Crystals of space group P3m1 and their basal-plane product of resistivity and mean free path, c-axis Drude plasma energy, density of states near the Fermi level and density

This section treats 6 crystals of space group P3m1. The table gives their basal-plane product of resistivity and mean free path, c-axis Drude plasma energy, density of states near the Fermi level and density, each computed with PBEsol in VASP 6.6.1.

| crystal | basal-plane product of resistivity and mean free path (×10⁻¹⁶ Ω m²) | c-axis Drude plasma energy (eV) | DOS within 0.2 eV of the Fermi level (states/eV per atom) | density (g/cm³) |
|---|---|---|---|---|
| Al2CuPt | 8.99 | 7.2 | 0.38 | 8.971 |
| CuPdSnSb | 9.08 | 6.0 | 0.36 | 8.849 |
| Co2RhRu | 5.48 | 5.7 | 1.06 | 11.090 |
| Hf2TiC2N | 12.51 | 4.2 | 0.21 | 10.900 |
| CoCuAuSn | 11.92 | 3.5 | 0.64 | 10.961 |
| HfNbMo2C2 | 16.96 | 2.8 | 0.45 | 10.067 |

The density spans a range from 8.849 g/cm³ for CuPdSnSb to 11.090 g/cm³ for Co2RhRu. The table shows a general tendency for the density of states near the Fermi level to rise as the density rises. One exception concerns Hf2TiC2N and Al2CuPt: Hf2TiC2N has the higher density, 10.900 g/cm³ compared with 8.971 g/cm³, but its density of states near the Fermi level, 0.21 states/eV per atom, is lower than the 0.38 states/eV per atom of Al2CuPt. The density hardly separates Hf2TiC2N from CoCuAuSn (10.900 g/cm³ against 10.961 g/cm³), but the density of states near the Fermi level does: 0.21 states/eV per atom for Hf2TiC2N, 0.64 states/eV per atom for CoCuAuSn.